Density of states near the Fermi level and maximum atomic spin moment of crystals that contain nickel

For each of 8 crystals that contain nickel, the density of states near the Fermi level and maximum atomic spin moment were calculated using LDA as implemented in the unnamed code, and the results are collected in the following table.

```
crystal     structure  DOS within 0.2 eV of the Fermi level (states/eV per atom)  max. spin moment of an atom (μB)
NiPt2        fluorite                                                        1.7                             0.572
NiPt3      Cu3Au type                                                        1.6                             0.632
Co4Ni3Cu         Pmmm                                                        1.2                             1.623
Zn2Ni5Cu       I4/mmm                                                        1.1                             0.000
CaCoNiGe2       I-4m2                                                        0.8                             0.000
CoNiCu2          P4mm                                                        0.7                             1.491
Li2FeNiO4       I-4m2                                                        0.7                             2.132
SrMnNiAs2       I-4m2                                                        0.6                             0.000
```

NiPt2 shows the highest density of states near the Fermi level of all entries, 1.7 states/eV per atom. At the other end of the range lies SrMnNiAs2, with 0.6 states/eV per atom. The data do not reveal any clear connection between the density of states near the Fermi level and the maximum atomic spin moment.